**Table of maximum zone-centre phonon frequency without LO shift and density of states near the Fermi level for crystals with the zinc-blende structure**

Calculations with PBE in Quantum ESPRESSO 7.5 give the maximum zone-centre phonon frequency without LO shift and density of states near the Fermi level listed below for 7 crystals with the zinc-blende structure.

| crystal | max. phonon at Γ, no LO shift (cm⁻¹) | DOS within 0.2 eV of the Fermi level (states/eV per atom) |
|---|---|---|
| CuO | 294.2 | 1.2 |
| TaGe | 231.8 | 0.8 |
| NiO | 396.3 | 0.8 |
| NbC | 577.7 | 0.5 |
| PtGe | 221.0 | 0.4 |
| GePb | 167.9 | 0.2 |
| GaBi | 168.7 | 0.1 |

The density of states near the Fermi level broadly follows the maximum zone-centre phonon frequency without LO shift: where the maximum zone-centre phonon frequency without LO shift is higher, the density of states near the Fermi level is mostly higher too. One exception concerns NbC and CuO. The maximum zone-centre phonon frequency without LO shift is higher for NbC (577.7 cm⁻¹) than for CuO (294.2 cm⁻¹), while the density of states near the Fermi level of NbC, at 0.5 states/eV per atom, is lower than that of CuO, at 1.2 states/eV per atom. The highest density of states near the Fermi level in the table belongs to CuO, at 1.2 states/eV per atom, and the lowest to GaBi, at 0.1 states/eV per atom.